Crystals that contain gallium and their elastic constant C44 and elastic constant C33

The table below lists the elastic constant C44 and elastic constant C33 of 17 crystals that contain gallium, all calculated with MACE-MPA-0 in MACE.

| crystal | structure | C44 (GPa) | C33 (GPa) |
|---|---|---|---|
| Ga3In2N5 | R-3m | 92.51 | 379.8 |
| GaAuO2 | R-3m | 31.69 | 359.4 |
| ScGa5N6 | R3 | 73.07 | 286.7 |
| Ga3InO6 | R3 | 65.59 | 264.7 |
| Ga2Fe3Co3Ir2 | P4mm | 118.74 | 257.0 |
| HfGa2Co2 | I4/mmm | 56.78 | 220.0 |
| TiGaP | P-62m | 24.15 | 199.0 |
| Al2Ga2Pd7 | P-6m2 | 4.85 | 198.4 |
| Al7GaCu4 | R3m | 44.71 | 166.5 |
| LiGaO2 | P4_12_12 | 46.72 | 154.1 |
| Al3Ga4InAs8 | R3m | 25.33 | 125.6 |
| Ga5AsP2N2 | I-4m2 | 42.26 | 111.0 |
| AlGaS3 | R-3c | 21.97 | 100.7 |
| Ga2AgAsSe2 | I-4m2 | 21.22 | 77.8 |
| GaSb2P3 | P-6m2 | 12.57 | 65.0 |
| Al4Ga3Tl | R-3m | 8.30 | 59.4 |
| RbGaTe2 | P6_3/mmc | 15.27 | 58.6 |

No crystal in the table exceeds Ga2Fe3Co3Ir2 in elastic constant C44, which reaches 118.74 GPa there, and none falls below Al2Ga2Pd7, at 4.85 GPa. The elastic constant C44 and the elastic constant C33 tend to move together. A higher elastic constant C44 usually comes with a higher elastic constant C33, but not in every case. AlGaS3 does not fit this tendency: its elastic constant C44 is higher than that of Al2Ga2Pd7 (21.97 GPa against 4.85 GPa), yet its elastic constant C33 is lower (100.7 GPa against 198.4 GPa). The 3 crystals that contain nitrogen have a mean elastic constant C44 of 69.28 GPa, the others one of 35.56 GPa.